Using VASP with LAK, I obtained the band gaps of 8 crystals of space group P2_1/m that contain germanium, listed in the table below. All calculations used structures that had previously been relaxed with PBEsol. Note on the mean atomic mass: it follows from the formula and does not depend on the calculations.

| crystal | mean atomic mass (u) | band gap (eV) |
|---|---|---|
| Si2GeSb4 | 87.98 | 0.0 |
| NiPdGe2 | 77.59 | 0.0 |
| Hf2GeN4 | 69.38 | 2.3 |
| Ni2SiGe | 54.53 | 0.0 |
| HfGeO4 | 52.52 | 4.4 |
| HfSiGeN4 | 47.89 | 2.9 |
| Si2GeP4 | 36.10 | 0.2 |
| Si2GeN4 | 26.40 | 4.6 |

There is a general tendency for the mean atomic mass to be lower when the band gap is larger. For HfGeO4 and Si2GeP4, the trend is reversed: HfGeO4 has the larger band gap of the two (4.4 eV and 0.2 eV), but the mean atomic mass of HfGeO4 (52.52 u) is higher than that of Si2GeP4 (36.10 u). The 3 crystals that contain nitrogen have a mean band gap of 3.3 eV, compared with 0.9 eV for the others.